Here are the density of states near the Fermi level and net spin moment per atom of 10 crystals of three elements, as obtained from PW91 calculations with FLEUR. All geometries come from an earlier relaxation with PBE. The mean atomic mass column needs no calculation, since it is fixed by the formula.

| crystal | structure | DOS within 0.2 eV of the Fermi level (states/eV per atom) | net moment per atom (μB) | mean atomic mass (u) |
|---|---|---|---|---|
| MnIr3N | Pm-3m | 0.843 | 0.938 | 129.1 |
| FeAuPd6 | P4/mmm | 0.993 | 0.585 | 111.4 |
| Ni2PdPt | I4/mmm | 1.495 | 0.541 | 104.7 |
| ZrNbMn | Imma | 0.872 | 0.000 | 79.7 |
| InCoNi | P6_3/mmc | 1.249 | 0.318 | 77.5 |
| TiBiO3 | cubic perovskite | 0.508 | 0.000 | 61.0 |
| Fe2Co3Ni2 | I4mm | 0.976 | 1.587 | 58.0 |
| MnFeNi2 | P4/mmm | 0.762 | 1.875 | 57.0 |
| Al3FeCo4 | Im-3m | 0.379 | 0.625 | 46.6 |
| TiFeO3 | R-3 | 0.438 | 0.800 | 30.3 |

Of all entries, Ni2PdPt has the highest density of states near the Fermi level (1.495 states/eV per atom), while the density of states near the Fermi level of Al3FeCo4 is lowest (0.379 states/eV per atom). There is a tendency for the mean atomic mass to be higher where the density of states near the Fermi level is higher. An exception to this is InCoNi compared with MnIr3N. Its density of states near the Fermi level is higher (1.249 states/eV per atom against 0.843 states/eV per atom), and still its mean atomic mass (77.5 u) is lower than that of MnIr3N (129.1 u). A close match in density of states near the Fermi level does not mean a close mean atomic mass. FeAuPd6 and Fe2Co3Ni2 have 0.993 states/eV per atom and 0.976 states/eV per atom, but 111.4 u and 58.0 u.